Computed density of states near the Fermi level, work function and mean nearest-neighbour distance across films with (10-10) faces

The density of states near the Fermi level, work function and mean nearest-neighbour distance of 8 films with (10-10) faces were computed in CP2K at the PBE level and are listed here.

```
crystal          crystal structure                     film  DOS within 0.2 eV of the Fermi level (states/eV per atom)  work function (eV)  mean nearest-neighbour distance (Å)
LuTe(10-10)              NiAs type                   10.4 Å                                                       0.56                3.41                                 2.97
Ti(10-10)                      hcp                   12.7 Å                                                       1.57                3.63                                 2.86
NiAuSn2(10-10)               P-3m1                   10.9 Å                                                       0.63                4.37                                 2.64
NiTe2(10-10)                     –  10 Å, Te at the surface                                                       0.44                4.68                                 2.54
HfN(10-10)               NiAs type                   10.9 Å                                                       0.39                3.72                                 2.22
NbN(10-10)               NiAs type                   12.8 Å                                                       0.43                3.41                                 2.19
Ta2WAsN2(10-10)                  –   9 Å, As at the surface                                                       0.40                4.61                                 2.16
TaN(10-10)                   P-62m                    7.5 Å                                                       0.38                4.38                                 2.08
```

The density of states near the Fermi level and the mean nearest-neighbour distance mostly rise together across the table. Compare Ti(10-10) with LuTe(10-10): the density of states near the Fermi level is 1.57 states/eV per atom against 0.56 states/eV per atom, while the mean nearest-neighbour distance is 2.86 Å against 2.97 Å, so Ti(10-10) has the smaller mean nearest-neighbour distance despite the higher density of states near the Fermi level.